**Mean nearest-neighbour distance and density for a set of crystals that contain copper**

The values of mean nearest-neighbour distance and density below were calculated, not measured. They cover 11 crystals that contain copper and were obtained with PBE in CP2K.

```
crystal,mean nearest-neighbour distance (Å),density (g/cm³)
NaCuO (P4/mmm),2.042,3.8
AlNiCu (half-Heusler),2.413,5.7
AlCuRu (half-Heusler),2.465,6.9
Mg2Cu4SiSn (P-3m1),2.474,5.9
NiCu (R-3m),2.518,8.9
Al6Cu2Ru (Cmmm),2.521,4.3
La2CuS4 (I4/mmm),2.573,5.0
CuPtSb (half-Heusler),2.679,10.7
TaCuAgPt (Pmmm),2.745,14.0
CuAg2Br2Cl (P3m1),2.767,5.9
Ba2CuTe3 (P-6),2.831,4.0
```

Between the density and the mean nearest-neighbour distance, this table shows no clear connection. For the mean nearest-neighbour distance, NaCuO marks the low end of the table and Ba2CuTe3 the high end.

Whether all of these crystals can be made is not shown by the calculations. Some exist only on paper.